Table of density of states near the Fermi level and maximum shift of a host atom for point defects in crystals that contain carbon

Below are 7 point defects in crystals that contain carbon with their density of states near the Fermi level and maximum shift of a host atom, all computed with PBEsol using VASP.

```
crystal     crystal structure                                      defect  DOS within 0.4 eV of the Fermi level (states/eV per atom)  max. shift of a host atom (Å)
Ti3TlC                  Pm-3m                Tl vacancy, cell of 34 atoms                                                      0.834                            0.0
Ti5CN4                   R-3m   N vacancy (site 2 of 2), cell of 39 atoms                                                      0.376                            0.1
Zr5CN4                   C2/m   N vacancy (site 2 of 2), cell of 29 atoms                                                      0.306                            0.1
HfTaC2                   R-3m                 C vacancy, cell of 27 atoms                                                      0.254                            0.1
TaSiC2                 P6_3mc            F interstitial, cell of 33 atoms                                                      0.328                            0.2
Si4GeC                   P3m1  Si vacancy (site 2 of 4), cell of 23 atoms                                                      0.215                            0.3
Si3Ge2SnC2                R3m  Ge vacancy (3-fold site), cell of 31 atoms                                                      0.200                            0.5
```

Crystals with a higher density of states near the Fermi level tend to have a smaller maximum shift of a host atom. The tendency fails for the F interstitial in TaSiC2 compared with the C vacancy in HfTaC2. Its density of states near the Fermi level is higher (0.328 states/eV per atom against 0.254 states/eV per atom), but its maximum shift of a host atom is larger (0.2 Å against 0.1 Å). No crystal in the table exceeds the Ge vacancy in Si3Ge2SnC2 in maximum shift of a host atom (0.5 Å), and none falls below the Tl vacancy in Ti3TlC (0.0 Å). The 3 crystals that contain silicon have a mean maximum shift of a host atom of 0.3 Å, the others one of 0.1 Å.